Listed below are 12 films that contain molybdenum. For each, the surface energy and density of states near the Fermi level were calculated with PBE, using GPAW 26.7.0.

| crystal | crystal structure | film | surface energy (J/m²) | DOS within 0.2 eV of the Fermi level (states/eV per atom) |
|---|---|---|---|---|
| MoSiGe(010) | Cmmm | 16.2 Å | 1.642 | 0.32 |
| NbMoAs2(010) | P2_1/m | 3.5 Å | 1.168 | 1.29 |
| NbMo(100) | Cmmm | 6.5 Å | 3.151 | 1.93 |
| WMoSi3Ge(010) | Amm2 | 4.6 Å | 1.992 | 0.71 |
| WMo(001) | P2_1/m | 10.4 Å | 2.983 | 0.75 |
| Ta3Co2Mo(110) | Fmm2 | 4.3 Å | 2.740 | 1.16 |
| ZrTaMo(010) | Cmmm | 13.9 Å | 1.785 | 1.31 |
| W2Mo5(110) | C2/m | 13.0 Å | 3.100 | 0.74 |
| Zr2HfMoC4(010) | Cm | 6.5 Å | 2.834 | 0.40 |
| MoSi2C3(010) | Imm2 | 4.8 Å | 1.556 | 0.15 |
| Rh3Mo(0001) | P6_3/mmc | 4.4 Å | 2.192 | 1.40 |
| TiMoGe2(010) | P-6m2 | 4.5 Å | 1.597 | 1.03 |

The density of states near the Fermi level and the surface energy show no clear relation in this table. NbMo(100) has the highest surface energy, with 3.151 J/m². NbMoAs2(010) has the lowest, with 1.168 J/m². Split the table by whether the crystals contain silicon. The 3 that do have a mean surface energy of 1.730 J/m². The others average 2.394 J/m².